Here the calculated distance to the site's neighbours, substitution energy and change in volume per atom are shown for 13 copper-doped crystals. The values come from MACE-MPA-0 calculations carried out in MACE 0.3.16.

```
crystal,crystal structure,defect,mean distance to neighbours (Å),substitution energy (eV),change in volume (%)
Mn2ZnSe4,I4_1/amd,"Cu-doped, cell of 28 atoms",2.43,0.6,-1.735
ZrAg5,P4/mmm,"Cu-doped, cell of 24 atoms",2.95,0.2,-0.998
MnAu,CsCl type,"Cu-doped, cell of 32 atoms",2.78,-0.1,-0.453
Mg2PtSi,P6_3/mmc,"Cu-doped, cell of 32 atoms",2.43,2.3,-0.247
MnAlCo2,Heusler,"Cu-doped, cell of 32 atoms",2.49,0.8,-0.116
HfFe2,cubic Laves,"Cu-doped, cell of 24 atoms",2.50,0.8,-0.045
MgZn5O6,Cm,"Cu-doped, cell of 36 atoms",2.03,2.2,-0.035
Mg3Zn2O5,R-3m,"Cu-doped, cell of 40 atoms",2.17,4.8,0.023
AlCo,CsCl type,"Cu-doped, cell of 32 atoms",2.52,0.8,0.712
Ge3N4,P6_3/m,"Cu-doped, cell of 42 atoms",1.92,4.1,1.139
CoP3,Im-3,"Cu-doped, cell of 32 atoms",2.35,2.3,1.335
SnTe,rock salt,"Cu-doped, cell of 32 atoms",3.11,0.7,1.502
LiFeP,P4/nmm,"Cu-doped, cell of 24 atoms",2.32,1.1,1.731
```

Of the crystals in the table, Cu-doped Mg3Zn2O5 has the highest substitution energy, at 4.8 eV, and Cu-doped MnAu has the lowest, at -0.1 eV. In this table, a larger distance to the site's neighbours mostly goes along with a lower substitution energy. Cu-doped Mn2ZnSe4 and Cu-doped AlCo are one counterexample. The distance to the site's neighbours of Cu-doped AlCo (2.52 Å) is larger than that of Cu-doped Mn2ZnSe4 (2.43 Å), but the substitution energy of Cu-doped AlCo (0.8 eV) is higher than that of Cu-doped Mn2ZnSe4 (0.6 eV). Taken together, the 3 crystals in the table that contain magnesium have a mean substitution energy of 3.1 eV. For the other crystals, the mean is 1.1 eV. The defects are neutral, and their energies are for atoms exchanged with the pure elements.